**Band gaps, calculated for crystals of space group P2_1/m**

Using MS2 in VASP, the band gaps were calculated for 12 crystals of space group P2_1/m, and the results are tabulated below. The geometries used were relaxed with PBEsol in advance. The mean atomic mass is fixed by the formula and does not depend on the calculations.

```
crystal	band gap (eV)	mean atomic mass (u)
GeSnO4	1.7	43
ZrHfO4	4.8	56
AgBi2S3Br	0.8	100
NiPtGe2	0.0	100
NaHO	3.4	13
Ni2SiGe	0.0	55
Pt2SiGe	0.0	123
Ge2SiN4	3.1	33
PtIrSiGe	0.0	122
Ge2SnN4	1.4	46
Si2GeN4	3.9	26
CsKPbO3	1.8	71
```

Compare ZrHfO4 and Ni2SiGe: close in mean atomic mass (56 u, 55 u), they are well apart in band gap (4.8 eV, 0.0 eV). Where the mean atomic mass is higher, the band gap is mostly smaller. Compare ZrHfO4 with GeSnO4: the mean atomic mass is 56 u against 43 u, so higher for ZrHfO4, while the band gap of ZrHfO4 is larger, 4.8 eV against 1.7 eV. Splitting the table, the 3 crystals that contain platinum give a mean band gap of 0.0 eV, and the rest give 2.3 eV.